I calculated the maximum gap near the Fermi level and distance to the site's neighbours of 10 point defects in crystals that contain hydrogen with PBE in GPAW 26.7.0, and the table below lists the results.

\begin{tabular}{lrrrr}
\hline
crystal & crystal structure & defect & max. gap near the Fermi level (eV) & mean distance to neighbours (Å) \\
\hline
CsHF2 & I4/mcm & K-doped, cell of 32 atoms & 6.55 & 2.94 \\
NaH2N & Fddd & C-doped, cell of 32 atoms & 1.36 & 1.12 \\
BaNaPdH3 & P6\_3/mmc & Sr-doped, cell of 36 atoms & 1.04 & 2.58 \\
AlH3 & R-3c & Si-doped, −1.6\% biaxial strain in the (0001) plane, cell of 64 atoms & 1.76 & 1.62 \\
RbNaHI & P4mm & 12.5\% Te & 3.11 & 3.21 \\
LiH & rock salt & Mg-doped, cell of 54 atoms & 2.98 & 1.98 \\
H3ClO & – & S-doped, sheet, cell of 20 atoms & 5.66 & 1.43 \\
H4NF & P6\_3mc & O-doped, cell of 36 atoms & 5.80 & 1.17 \\
RbLi2H3 & P-3m1 & Cd-doped, cell of 24 atoms & 1.73 & 2.34 \\
InHF2 & P4/mmm & Ti-doped, cell of 32 atoms & 1.52 & 1.86 \\
\hline
\end{tabular}

The maximum gap near the Fermi level runs from 1.04 eV for Sr-doped BaNaPdH3 up to 6.55 eV for K-doped CsHF2. The distance to the site's neighbours does not follow the maximum gap near the Fermi level in any obvious way here.